Crystals of space group Cm: band gaps

The table below lists the band gaps of 10 crystals of space group Cm, as calculated with LDA in GPAW 26.7.0. All structures entered the calculations in the form obtained from an earlier relaxation with rev-vdW-DF2. The mean atomic mass requires no calculation of the kind described above, since it is fixed by the formula.

```
crystal,band gap (eV),mean atomic mass (u)
FeCuI4,0.000,104
Zn3GeO4,0.000,42
GaAsTeSe2,0.000,86
GaSbTeSe2,0.000,95
GaBiTeSe2,0.198,113
Si3C5,0.266,18
BiSbTeSeS,0.357,114
B3AsN2,0.539,23
Mo2Te3S,0.584,101
W2SeS3,0.912,90
```

Grouping the table, we obtain a mean band gap of 0.618 eV for the 3 crystals that contain sulfur and of 0.143 eV for all others. No consistent connection between the mean atomic mass and the band gap can be discerned in these data.